Listed are 14 crystals that contain oxygen. For each, effective electron mass, mean nearest-neighbour distance and formation energy were calculated with PBEsol, using GPAW.

```
crystal,electron mass (mₑ),mean nearest-neighbour distance (Å),formation energy (eV/atom)
NaCuO (I4/mmm),0.598,2.01,-0.96
CsNaSeO4 (P-3m1),0.502,1.97,-1.35
RbPTeH2O3 (Cm),0.583,1.58,-1.41
TaNbAg2O6 (R3),0.605,2.01,-1.94
HfZn2SnO6 (R3),0.290,2.00,-2.13
SrSnO3 (I4/mcm),0.293,2.16,-2.32
Ba2TiPbO6 (P4/mmm),0.298,2.18,-2.45
CaMg2P2O8 (R3m),0.436,1.67,-2.59
K2TaNbO6 (Pm),0.450,2.09,-2.67
Ca2TiSnO6 (Amm2),1.377,2.00,-2.68
Ba2CaWO6 (I4/m),0.813,2.13,-2.87
Ca3ZrTi2O9 (P-3m1),0.604,2.05,-3.18
Ba2ZrTiO6 (P4/mmm),0.583,2.17,-3.27
Y2ZrHfO7 (Cm),0.492,2.01,-3.51
```

Across the listed crystals, formation energy and effective electron mass vary without a clear connection.